### Fermi velocity, density and elastic constant C11 of crystals that contain platinum

For 10 crystals that contain platinum the Fermi velocity, density and elastic constant C11 were computed with PBE, using GPAW, and the results are listed below. The mean atomic mass column comes from the chemical formula alone, not from the calculations.

| crystal | structure | mean Fermi velocity (×10⁵ m/s) | mean atomic mass (u) | density (g/cm³) | C11 (GPa) |
|---|---|---|---|---|---|
| LiMg2Pt | Heusler | 8.22 | 62.7 | 6.26 | 94 |
| Al2CoPt | Heusler | 6.39 | 77.0 | 9.55 | 239 |
| Al2Pt | antifluorite | 9.96 | 83.0 | 7.85 | 173 |
| PtMoSi | half-Heusler | 2.33 | 106.4 | 10.20 | 189 |
| Ga2Pt | antifluorite | 9.91 | 111.5 | 10.24 | 133 |
| PtGe | zinc blende | 9.18 | 133.9 | 9.98 | 101 |
| Cd2Pt | antifluorite | 10.57 | 140.0 | 10.45 | 101 |
| TiPt3 | Cu3Au type | 2.60 | 158.3 | 17.09 | 336 |
| PtW3 | Cu3Au type | 6.06 | 186.7 | 19.58 | 384 |
| AuPt | R-3m | 6.21 | 196.0 | 19.37 | 284 |

If you compare elastic constants C11 and Fermi velocities, the crystals with the higher elastic constants C11 mostly have the lower Fermi velocities. Al2Pt goes against this. Its elastic constant C11 is higher than that of LiMg2Pt (173 GPa against 94 GPa), yet its Fermi velocity is higher (9.96 ×10⁵ m/s against 8.22 ×10⁵ m/s). The elastic constant C11 is highest for PtW3, with 384 GPa, and lowest for LiMg2Pt, with 94 GPa.